Sheets that contain selenium: calculated ionisation energy, minimum direct gap and effective electron mass

For each of 10 sheets that contain selenium, we calculated the ionisation energy, minimum direct gap and effective electron mass with LDA, using GPAW 26.7.0. All calculations start from structures previously relaxed with r2SCAN+D3(BJ).

| crystal | form | ionisation energy (eV) | minimum direct gap (eV) | electron mass (mₑ) |
|---|---|---|---|---|
| Bi2Se3 | 3 layers | 5.8 | 0.376 | 0.09 |
| Zr2Se3S | 2 layers | 5.9 | 0.394 | 0.39 |
| Bi3SbTe3Se3 | single layer | 5.5 | 1.107 | 0.10 |
| HfSe2 | 2 layers | 5.7 | 1.239 | 0.32 |
| Hf3SeS5 | 3 layers | 6.4 | 1.417 | 0.41 |
| Hf3Se5S | single layer | 5.9 | 1.423 | 0.34 |
| MoSe2 | single layer | 5.6 | 1.462 | 0.52 |
| WMoSe4 | single layer | 5.5 | 1.479 | 0.44 |
| WSeS | 4 layers | 4.7 | 1.668 | 0.56 |
| AlSe | 5 layers | 5.0 | 1.986 | 0.37 |

Of all the crystals in the table, WSeS has the largest effective electron mass (0.56 mₑ) and Bi2Se3 has the smallest effective electron mass (0.09 mₑ). On the whole, the larger the minimum direct gap, the larger the effective electron mass. The trend has exceptions. AlSe has a larger minimum direct gap than MoSe2 (1.986 eV against 1.462 eV), yet its effective electron mass, 0.37 mₑ, is smaller than that of MoSe2, 0.52 mₑ.